## Calculated formation energy and lattice parameter b for crystals of space group P2

CP2K 2026.2 calculations at the optB88-vdW level gave the formation energy and lattice parameter b of the 6 crystals of space group P2 listed here.

| crystal | formation energy (eV/atom) | b (Å) |
|---|---|---|
| TiNbWSi6 | -0.313 | 6.55 |
| ZrHfBr8 | -1.794 | 7.77 |
| ZrHfBr4Cl4 | -1.963 | 7.62 |
| HfTiWSi6 | -0.305 | 6.61 |
| ZrTiWSi6 | -0.313 | 6.64 |
| ZrHfCl8 | -2.133 | 7.33 |

The formation energy is highest for HfTiWSi6 (-0.305 eV/atom) and lowest for ZrHfCl8 (-2.133 eV/atom). Where the lattice parameter b is larger, the formation energy is mostly lower. Compare ZrHfBr8 and ZrHfCl8: the lattice parameter b is 7.77 Å against 7.33 Å, the formation energy -1.794 eV/atom against -2.133 eV/atom, so ZrHfBr8 combines a larger lattice parameter b with a formation energy that is higher. Mean formation energy: -0.310 eV/atom for the 3 crystals that contain titanium, -1.963 eV/atom for the rest.